Calculations with GFN1-xTB in tblite were made for 13 crystals that contain niobium, and the maximum zone-centre phonon frequency without LO shift, elastic constant C13, shear modulus and elastic constant C12 obtained from them are listed below.

| crystal | structure | max. phonon at Γ, no LO shift (cm⁻¹) | C13 (GPa) | shear modulus (GPa) | C12 (GPa) |
|---|---|---|---|---|---|
| NbMoS4 | R3m | 393 | 12.8 | 20 | 41.36 |
| NbMo3Se4S4 | P3m1 | 368 | 11.2 | 21 | 31.47 |
| NbW2MoS8 | P3m1 | 444 | 13.9 | 22 | 39.91 |
| NbWMo2S8 | P3m1 | 441 | 13.0 | 23 | 40.48 |
| NbRu3O8 | R-3 | 454 | 124.2 | 24 | 116.90 |
| NbW3Se2S6 | P3m1 | 441 | 14.1 | 26 | 34.90 |
| NbW2MoS8 | P-6m2 | 441 | 14.1 | 27 | 40.39 |
| NbW3S8 | P-6m2 | 446 | 14.6 | 28 | 41.00 |
| Nb5S4 | I4/m | 220 | 45.3 | 32 | 43.30 |
| NbSi3C4 | P-4m2 | 755 | 124.0 | 81 | 72.05 |
| NbSi4C5 | I-4m2 | 755 | 126.3 | 90 | 67.95 |
| NbSi5C6 | P3m1 | 821 | 83.8 | 100 | 120.34 |
| NbRu11 | R32 | 224 | 106.2 | 140 | 119.18 |

The values of the elastic constant C13 spanned the range between NbMo3Se4S4, with 11.2 GPa, and NbSi4C5, with 126.3 GPa. Where the shear modulus was higher, the elastic constant C13 was mostly higher too.

An exception was found in Nb5S4 and NbRu3O8. Although the shear modulus was higher for Nb5S4 (32 GPa) than for NbRu3O8 (24 GPa), the elastic constant C13 of Nb5S4 was lower: 45.3 GPa against 124.2 GPa. Similarly, NbSi5C6 showed a higher shear modulus than NbSi3C4 (100 GPa and 81 GPa, respectively) and nevertheless an elastic constant C13 that was lower (83.8 GPa and 124.0 GPa). Averaged over the 8 crystals that contain sulfur, the elastic constant C13 came to 17.4 GPa, against 112.9 GPa for the remaining crystals.